**Calculated band gaps of crystals of two elements**

This table summarizes band gaps of 9 crystals of two elements, as computed at the PBE0 level with VASP. Crystal structures were relaxed beforehand with r2SCAN. The mean atomic mass is not a calculated result but follows from the formula.

<table>
<tr><th>crystal</th><th>band gap (eV)</th><th>mean atomic mass (u)</th></tr>
<tr><td>Sc2O3 (Pbcn)</td><td>6.1</td><td>27.6</td></tr>
<tr><td>NaCl (rock salt)</td><td>7.3</td><td>29.2</td></tr>
<tr><td>KCl (rock salt)</td><td>7.3</td><td>37.3</td></tr>
<tr><td>WO3 (P6/mmm)</td><td>2.4</td><td>58.0</td></tr>
<tr><td>RbCl (rock salt)</td><td>7.0</td><td>60.5</td></tr>
<tr><td>SiSn (P-6m2)</td><td>1.3</td><td>73.4</td></tr>
<tr><td>CsCl (rock salt)</td><td>6.9</td><td>84.2</td></tr>
<tr><td>BaSe3 (P4/mbm)</td><td>2.3</td><td>93.6</td></tr>
<tr><td>Rb3Bi (Fm-3m)</td><td>1.2</td><td>116.3</td></tr>
</table>

A mean band gap of 7.1 eV is found for the 4 crystals that contain chlorine. The remaining crystals average 2.7 eV. The data show a tendency for mean atomic mass to be lower where band gap is larger. Compared with Sc2O3, KCl has a larger band gap (7.3 eV versus 6.1 eV) and yet a higher mean atomic mass (37.3 u versus 27.6 u).